The table lists the gap between filled and empty levels and maximum shift of a host atom of 7 point defects in crystals that contain oxygen, all calculated with PBE in Quantum ESPRESSO 7.5.

```
crystal,crystal structure,defect,gap between filled and empty levels (eV),max. shift of a host atom (Å)
MgZn2O3,Cmc2_1,"O vacancy (site 3 of 3), cell of 23 atoms",1.46,0.3
HfTiO4,Pc,"O vacancy (site 1 of 4), cell of 23 atoms",0.65,0.1
AlGaCu2O4,P2/m,"O interstitial, cell of 33 atoms",0.29,0.3
La3YO6,Pm,"La vacancy (site 3 of 3), cell of 29 atoms",0.29,0.8
Zr3HfO8,Pmm2,"Cu interstitial, cell of 25 atoms",0.20,0.3
BiFeO3,R3c,"Fe vacancy, cell of 29 atoms",0.00,0.3
MgZnO2,R3m,"Li interstitial, +3% biaxial strain in the (0001) plane, cell of 29 atoms",0.00,0.2
```

For these crystals, knowing the maximum shift of a host atom says little about the gap between filled and empty levels.